The maximum atomic spin moment, formation energy and mean nearest-neighbour distance tabulated here were calculated for 12 crystals of space group Pnma. The calculations used PBEsol and were run in the unnamed code.

```
crystal    max. spin moment of an atom (μB)  formation energy (eV/atom)  mean nearest-neighbour distance (Å)
Co2Si                                 0.299                     -0.5364                                2.280
MnCoP                                 2.476                     -0.7203                                2.228
VInO3                                 1.421                     -1.9039                                2.020
MnInO3                                3.232                     -1.6072                                2.014
Co3B                                  1.188                     -0.2218                                2.013
LuCrO3                                2.312                     -2.8230                                2.010
CrInO3                                2.344                     -1.7607                                2.010
FeB                                   1.131                     -0.4571                                1.953
V2GeO4F2                              1.457                     -2.2765                                1.847
VO2                                   0.840                     -2.3821                                1.846
Cr2GeO4F2                             2.329                     -2.0901                                1.836
Ni2GeO4F2                             0.756                     -1.3145                                1.822
```

In this table the formation energy and the maximum atomic spin moment vary without any obvious connection to one another. A mean maximum atomic spin moment of 2.332 μB is found for the 3 crystals that contain indium, and one of 1.421 μB for those that do not.